Below are the defect formation energy, density of states near the Fermi level and outward shift of the neighbours of 13 point defects in crystals that contain palladium, obtained from r2SCAN calculations in VASP.

| crystal | crystal structure | defect | defect formation energy (eV) | DOS within 0.4 eV of the Fermi level (states/eV per atom) | mean outward shift of neighbours (Å) |
|---|---|---|---|---|---|
| Al2Pd3 | I4/mmm | Pd vacancy (14-fold site), cell of 24 atoms | 0.3 | 0.3 | -0.02 |
| HgPd | P4/mmm | Hg vacancy, cell of 31 atoms | 0.5 | 0.3 | -0.04 |
| FeNi2Pd | P4/mmm | Ni-on-Fe antisite, cell of 32 atoms | 0.6 | 0.7 | 0.00 |
| LiPd2Ge | Heusler | Pd vacancy, cell of 31 atoms | 0.6 | 0.4 | -0.16 |
| PdPtGe | P-62m | Pd vacancy, cell of 26 atoms | 0.9 | 0.2 | -0.01 |
| PdPtSi | I-4m2 | Pd vacancy, cell of 23 atoms | 1.6 | 0.4 | -0.10 |
| TiPd5Si | P4/mmm | Pd-on-Ti antisite, cell of 28 atoms | 2.1 | 0.3 | 0.03 |
| MgPd | CsCl type | Pd-on-Mg antisite, cell of 32 atoms | 2.3 | 0.4 | 0.04 |
| TlPd5As | P4/mmm | Tl vacancy, cell of 27 atoms | 2.4 | 0.3 | -0.04 |
| Ni3PdRu4Si4 | Pm | Pd-on-Si antisite (next to 2 Ni, 2 Pd and 5 Ru), cell of 24 atoms | 2.8 | 0.8 | 0.07 |
| Pd2Pt2SiGe | Pmmm | Pt-on-Si antisite, cell of 24 atoms | 3.2 | 0.4 | 0.14 |
| CaPd2P2 | I4/mmm | Ca vacancy, cell of 24 atoms | 3.4 | 0.4 | 0.00 |
| Y3Pd4 | R-3 | Y-on-Pd antisite (site 2 of 3), cell of 28 atoms | 3.6 | 0.6 | 0.28 |

The smallest outward shift of the neighbours, -0.16 Å, belongs to the Pd vacancy in LiPd2Ge, and the largest, 0.28 Å, to the Y-on-Pd antisite in Y3Pd4. Ordered by defect formation energy, the crystals fall roughly into the same order of outward shift of the neighbours. Compared with the Ni-on-Fe antisite in FeNi2Pd, the Tl vacancy in TlPd5As has a higher defect formation energy (2.4 eV against 0.6 eV) but a smaller outward shift of the neighbours (-0.04 Å against 0.00 Å), contrary to the trend.